The table below lists the maximum shift of a host atom and defect formation energy of 11 magnesium vacancies, calculated with PBE in VASP.

| crystal | crystal structure | defect | max. shift of a host atom (Å) | defect formation energy (eV) |
|---|---|---|---|---|
| Mg2Cd4Se3S3 | P-3m1 | Mg vacancy, cell of 35 atoms | 0.23 | 3.91 |
| Mg2Zn3CdS6 | P3m1 | Mg vacancy (site 2 of 2), cell of 35 atoms | 0.08 | 5.64 |
| MgIn3Pt2 | R3m | Mg vacancy, cell of 23 atoms | 0.09 | 2.05 |
| Mg3Zn4O7 | R3m | Mg vacancy (site 2 of 3), cell of 41 atoms | 0.33 | 8.19 |
| LiMg | Amm2 | Mg vacancy, −1.5% biaxial strain in the (10-10) plane, cell of 31 atoms | 0.06 | 0.72 |
| MgSe | rock salt | Mg vacancy, cell of 53 atoms | 0.07 | 1.60 |
| MgCdS2 | P3m1 | Mg vacancy, cell of 35 atoms | 0.15 | 5.85 |
| Mg3Sb2 | P-3m1 | Mg vacancy (6-fold site), cell of 29 atoms | 0.11 | 1.14 |
| MgO | rock salt | Mg vacancy, cell of 53 atoms | 0.11 | 8.14 |
| LiMgH3 | R3c | Mg vacancy, cell of 69 atoms | 0.40 | 6.06 |
| Mg5CdO6 | C2/m | Mg vacancy (site 2 of 3), cell of 35 atoms | 0.24 | 7.53 |

The maximum shift of a host atom ranges from 0.06 Å for the Mg vacancy in LiMg to 0.40 Å for the Mg vacancy in LiMgH3. Crystals with a higher defect formation energy tend to have a larger maximum shift of a host atom as well.

Not every pair fits. Take the Mg vacancy in Mg2Zn3CdS6 (defect formation energy 5.64 eV, maximum shift of a host atom 0.08 Å) and the Mg vacancy in Mg3Sb2 (defect formation energy 1.14 eV, maximum shift of a host atom 0.11 Å): the Mg vacancy in Mg2Zn3CdS6 has the higher defect formation energy, yet its maximum shift of a host atom is smaller. A close defect formation energy does not mean a close maximum shift of a host atom. For the Mg vacancy in Mg3Zn4O7, the defect formation energy is 8.19 eV and the maximum shift of a host atom 0.33 Å, for the Mg vacancy in MgO the defect formation energy is 8.14 eV and the maximum shift of a host atom 0.11 Å. The defect energies are for neutral defects, with atoms exchanged with the pure elements.